The table lists the density and volume per atom of 20 crystals that contain niobium, calculated with PBEsol in the unnamed code. Mean atomic masses follow from the composition and are not outputs of the calculations.

```
crystal         structure  mean atomic mass (u)  density (g/cm³)  volume per atom (Å³)
ZrNb3N4             Pm-3m                 53.25             8.18                10.810
NbSi4C5             I-4m2                 26.53             3.98                11.072
LiNbO3               C2/m                 29.57             4.10                11.969
YNbC2                R-3m                 51.46             6.63                12.892
HfNbPb2O6            Pmm2                 78.18             9.46                13.717
Nb8Cr              I4/mmm                 88.36             8.72                16.827
Nb2Mo               P-3m1                 93.92             9.37                16.648
TaNbSe5              P2/m                 95.53             5.76                27.525
Nb2P3               P-6m2                 55.75             5.65                16.386
Nb2CuRu            P4/mmm                 87.61             9.61                15.143
LiNbSe3               R3c                 67.35             5.21                21.482
NbMo3N4            P4/mmm                 54.60             9.03                10.039
Nb2Al5Cu2Rh5         P4mm                 68.74             8.37                13.643
NbSi2              P6_422                 49.69             5.74                14.384
Nb5V2                C2/m                 80.92             8.25                16.278
NbMo                 Cmmm                 94.43             9.63                16.275
TaNbMo4              Cmmm                109.61            11.37                16.005
Ti3NbSi4             Pmmm                 43.61             5.00                14.482
BaNb2Al2Pb3O12       I4mm                 59.53             8.05                12.275
HfNbN2           P6_3/mmc                 74.85            11.38                10.921
```

Crystals with a higher density tend to have a higher mean atomic mass as well. NbMo3N4 departs from this trend: its density of 9.03 g/cm³ exceeds the 5.76 g/cm³ of TaNbSe5, yet its mean atomic mass of 54.60 u is lower than the 95.53 u of TaNbSe5. Heavier atoms would raise the density of TaNbSe5, but they occupy 27.525 Å³ each, compared with 10.039 Å³ in NbMo3N4. The larger volume per atom makes TaNbSe5 the less dense of the two. Another counterexample involves HfNbN2 and Nb2Mo. Although HfNbN2 has the higher density of the two (11.38 g/cm³ against 9.37 g/cm³), its mean atomic mass of 74.85 u is lower than the value of 93.92 u for Nb2Mo. Density is mean atomic mass divided by volume per atom. For Nb2Mo, the volume per atom of 16.648 Å³, against 10.921 Å³ for HfNbN2, more than offsets its heavier atoms, making it the less dense crystal.